**Data on volume per atom and elastic constant C12 for crystals that contain oxygen**

This table contains calculated volume per atom and elastic constant C12 for 10 crystals that contain oxygen. Method: WC. Program: SIESTA 5.4.2.

```
crystal	volume per atom (Å³)	C12 (GPa)
RuO2 (rutile)	10.382	276.87
CaCdO2 (P4/mmm)	14.329	163.50
Ba2CaB2O6 (R-3m)	13.517	135.32
BaTaO3 (cubic perovskite)	13.554	101.30
TiPb2O4 (I4/mmm)	13.965	90.40
ZnCdO2 (P-4m2)	13.952	82.78
BaZrO3 (cubic perovskite)	14.710	79.02
Mg3Sn2As2O2 (I4/mmm)	18.018	66.77
Mg3Pb2As2O2 (I4/mmm)	18.644	63.90
Na7AgO4 (R-3m)	20.083	32.31
```

Crystals with a higher elastic constant C12 tend to have a smaller volume per atom. An exception is CaCdO2: its elastic constant C12 is higher than that of BaTaO3 (163.50 GPa against 101.30 GPa), but its volume per atom is larger (14.329 Å³ against 13.554 Å³).